### Calculated volume per atom and band gap for crystals of three elements

The table below holds calculated values of volume per atom and band gap for 7 crystals of three elements. All of them come from LDA runs in VASP 6.6.1. The volumes from LDA usually come out slightly smaller than measured ones, which makes the densities slightly too high.

| crystal | volume per atom (Å³) | band gap (eV) |
|---|---|---|
| SrHfO3 (I4/mcm) | 13.102 | 4.09 |
| CaTiO3 (Pnma) | 10.742 | 2.40 |
| Al2InN3 (P-3m1) | 9.502 | 1.95 |
| TiBr2O (P4/mmm) | 23.248 | 0.45 |
| PdRh2O4 (spinel) | 11.294 | 0.00 |
| CoWGe (P3_112) | 13.084 | 0.00 |
| Nb6AuIr (Pm-3) | 16.904 | 0.00 |

Sorting by the volume per atom leaves the band gap without any clear pattern. The volume per atom barely separates SrHfO3 (13.102 Å³) from CoWGe (13.084 Å³), while the band gap does: 4.09 eV against 0.00 eV.